Maximum atomic spin moment and density of states near the Fermi level in point defects in crystals that contain vanadium

Calculations with r2SCAN in the unnamed plane-wave code gave the maximum atomic spin moment and density of states near the Fermi level of 10 point defects in crystals that contain vanadium. The table shows the results. The crystal structures had been relaxed with PBE+D3(BJ) before these calculations.

```
crystal	crystal structure	defect	max. spin moment of an atom (μB)	DOS within 0.4 eV of the Fermi level (states/eV per atom)
VWSeS3	P3m1	Se vacancy, cell of 23 atoms	0.857	0.3
VWS4	P-6m2	Ta-doped, cell of 24 atoms	0.893	0.3
VMoTe2S2	P3m1	V vacancy, cell of 23 atoms	0.625	0.3
VWO4	P-6m2	As-doped, cell of 24 atoms	0.620	0.3
VBiP2Br2	Pm	Br vacancy (2-fold site), cell of 23 atoms	1.240	0.4
VGaTe4	P2/m	Te vacancy (next to 2 Ga and 1 V), cell of 23 atoms	1.703	0.4
ZrVS4	P-6m2	As-doped, +1% biaxial strain in the (0001) plane, cell of 24 atoms	1.101	0.4
VSnS4	P2/m	Sb-doped, cell of 24 atoms	1.175	0.4
V2TeSeS2	P3m1	25% In	0.933	0.4
VSe2	CdI2 type	Cl-doped, +1.5% biaxial strain in the (0001) plane, cell of 24 atoms	1.422	0.4
```

In this table, the maximum atomic spin moment of the Te vacancy in VGaTe4 is the largest, at 1.703 μB. That of As-doped VWO4 is the smallest, at 0.620 μB. There is a trend between the density of states near the Fermi level and the maximum atomic spin moment. Crystals with a higher density of states near the Fermi level mostly show a larger maximum atomic spin moment. The mean maximum atomic spin moment is 0.790 μB for the 3 crystals that contain tungsten. It is 1.171 μB for the remaining ones.